## Maximum atomic spin moment and density of states near the Fermi level of point defects in crystals that contain cobalt

The maximum atomic spin moment and density of states near the Fermi level shown below for 7 point defects in crystals that contain cobalt were calculated with PBE, with every run done in GPAW 26.7.0.

```
crystal   crystal structure                               defect  max. spin moment of an atom (μB)  DOS within 0.4 eV of the Fermi level (states/eV per atom)
AlCo              CsCl type  Al-on-Co antisite, cell of 32 atoms                              0.11                                                       0.49
TaCo2           cubic Laves           Zr-doped, cell of 24 atoms                              0.44                                                       1.42
CoSi2              fluorite           Mn-doped, cell of 24 atoms                              1.29                                                       0.43
Co2Ag             CdI2 type                             5.56% Au                              1.80                                                       0.89
Co3Rh2Ru               P3m1                             16.7% Ni                              1.82                                                       1.23
Co                      fcc                             12.5% Ru                              1.86                                                       1.39
Sr2Co2O5             P4/mmm                             12.5% Mn                              3.40                                                       0.52
```

Knowing the density of states near the Fermi level of a crystal in this set tells us little about its maximum atomic spin moment. The highest density of states near the Fermi level in the table, 1.42 states/eV per atom, is found for Zr-doped TaCo2. At the other end, Mn-doped CoSi2 has the lowest density of states near the Fermi level, 0.43 states/eV per atom.